Results for iron-doped crystals that contain platinum: substitution energy and maximum atomic spin moment

The following 10 iron-doped crystals that contain platinum were calculated with PBEsol. The program was the unnamed code. The table shows their substitution energy and maximum atomic spin moment.

| crystal | crystal structure | defect | substitution energy (eV) | max. spin moment of an atom (μB) |
|---|---|---|---|---|
| HgPt5P | P4/mmm | Fe-doped, cell of 28 atoms | 0.5 | 3.083 |
| TiPt3 | Cu3Au type | Fe-doped, cell of 32 atoms | 0.6 | 1.593 |
| Al2Pt | antifluorite | Fe-doped, cell of 48 atoms | 2.7 | 0.946 |
| Ni3Pt | Cu3Au type | Fe-doped, cell of 32 atoms | -0.4 | 2.866 |
| V3Pt | Pm-3n | Fe-doped, cell of 32 atoms | 0.8 | 1.507 |
| Cu3Pt | Cu3Au type | Fe-doped, cell of 32 atoms | 1.3 | 2.920 |
| AgPt3 | Cu3Au type | Fe-doped, cell of 32 atoms | -0.8 | 3.267 |
| MnPt | P4/mmm | Fe-doped, cell of 32 atoms | 0.3 | 3.444 |
| Al3NiCuPt | R3m | Fe-doped, cell of 24 atoms | 0.6 | 2.740 |
| AlPt | P2_13 | Fe-doped, cell of 32 atoms | 2.0 | 1.763 |

The maximum atomic spin moment and the substitution energy tend to move in opposite directions. Where the maximum atomic spin moment is larger, the substitution energy is mostly lower. Fe-doped Cu3Pt is an exception. Its maximum atomic spin moment is larger than that of Fe-doped TiPt3 (2.920 μB against 1.593 μB). Yet its substitution energy, 1.3 eV, is higher than that of Fe-doped TiPt3, 0.6 eV.

The same holds for Fe-doped HgPt5P and Fe-doped Ni3Pt. The maximum atomic spin moment of Fe-doped HgPt5P is 3.083 μB, and that of Fe-doped Ni3Pt is 2.866 μB. Thus Fe-doped HgPt5P has the larger maximum atomic spin moment. Its substitution energy of 0.5 eV is nevertheless higher than the -0.4 eV of Fe-doped Ni3Pt. Take Fe-doped Ni3Pt, with a maximum atomic spin moment of 2.866 μB, and Fe-doped Cu3Pt, with 2.920 μB. The two are close. The substitution energy, at -0.4 eV and 1.3 eV, is not.

Here the defects carry no charge. Their energies are referenced to the pure elements, with which atoms are exchanged.